Crystals that contain scandium: bulk modulus, effective electron mass and transverse speed of sound

Using VASP 6.6.1 at the PBEsol level, the bulk modulus, effective electron mass and transverse speed of sound were obtained for 14 crystals that contain scandium. They are listed below.

```
crystal,bulk modulus (GPa),electron mass (mₑ),transverse speed of sound (km/s)
ScTaSiGeO8 (I-4m2),220,1.81,4.09
Sc2Ag2TeSe3 (Fmm2),52,1.00,1.12
LaSc2S4Br (P4/mmm),57,0.72,2.18
ScAl2BiO6 (R3),168,0.59,3.86
Sc3AlInN5 (Cm),213,0.49,5.17
ScAl2InN4 (R-3m),224,0.47,5.16
ScInN2 (I-42d),141,0.45,2.89
Sc2Al2GaN5 (R-3m),231,0.37,5.76
Sc3GaN4 (C2/m),212,0.32,5.14
ScAlGa2N4 (Pm),176,0.26,4.08
MgSc4ZnSe8 (F-43m),65,0.25,2.22
LuScIn2N4 (P2/m),189,0.23,3.50
Y2ScGaN4 (P2/m),178,0.20,4.13
YScIn2N4 (I-4m2),179,0.19,3.86
```

At 231 GPa, the bulk modulus of Sc2Al2GaN5 is the highest in the table. That of Sc2Ag2TeSe3, 52 GPa, is the lowest. Where the bulk modulus is higher, the transverse speed of sound is mostly higher too. Compare LuScIn2N4 with ScAlGa2N4: the bulk modulus is 189 GPa and 176 GPa respectively, so LuScIn2N4 has the higher bulk modulus, yet its transverse speed of sound is lower (3.50 km/s against 4.08 km/s).